### Calculated density of states near the Fermi level and distance to the site's neighbours for point defects in crystals that contain oxygen

The table lists density of states near the Fermi level and distance to the site's neighbours for 8 point defects in crystals that contain oxygen. All values were calculated with LDA in SIESTA 5.4.2.

| crystal | crystal structure | defect | DOS within 0.4 eV of the Fermi level (states/eV per atom) | mean distance to neighbours (Å) |
|---|---|---|---|---|
| AlAgSb4O12 | P2/m | 12.5% Sn | 0.14 | 2.0751 |
| Nb3S2O2 | Pm | 12.5% P | 0.40 | 2.4324 |
| Sr2ZrRuO6 | I4/m | 16.7% F | 0.40 | 2.1466 |
| ZrTaPb2O6 | P4/mmm | 16.7% N | 0.00 | 2.0587 |
| Ir3RuO8 | Cmmm | 12.5% F | 0.44 | 2.0566 |
| RuWO5 | Amm2 | 5% F | 0.22 | 2.1162 |
| BaFe2PbO6 | P4/mmm | 16.7% F | 0.30 | 2.1502 |
| TiIrO4 | Cmmm | 12.5% N | 0.29 | 1.9491 |

Sorting by density of states near the Fermi level gives no clear order in distance to the site's neighbours. The two look unrelated in this set. Nb3S2O2 with 12.5% P has the largest distance to the site's neighbours, at 2.4324 Å. TiIrO4 with 12.5% N has the smallest, at 1.9491 Å.